Here we look at 6 crystals that contain carbon. For each one, the table gives the volume per atom, density and band gap, calculated with rVV10 using VASP 6.6.1.

```
crystal   structure  volume per atom (Å³)  density (g/cm³)  band gap (eV)
Ti2CCl2       P-3m1                 15.74            3.771            0.0
TeH5C5N3        P-1                 11.90            2.340            1.0
H3CI         P2_1/c                 15.59            3.023            3.1
H3CBr        P2_1/c                 13.17            2.394            4.0
H4CN2O       P2_1/c                  8.72            1.429            4.4
H3CCl        P2_1/c                 11.87            1.417            5.1
```

There is a tendency here: a higher density usually goes along with a larger volume per atom. Here is one case that does not fit: the density is 1.429 g/cm³ for H4CN2O and 1.417 g/cm³ for H3CCl, while the volume per atom is 8.72 Å³ for H4CN2O and 11.87 Å³ for H3CCl, so H4CN2O has the smaller volume per atom of the two. To get the density, divide the mean atomic mass (in u) by the volume per atom (in Å³), then multiply by 1.6605. The result is in g/cm³. H4CN2O and H3CCl are close in density, 1.429 g/cm³ against 1.417 g/cm³, yet they differ clearly in volume per atom, 8.72 Å³ against 11.87 Å³.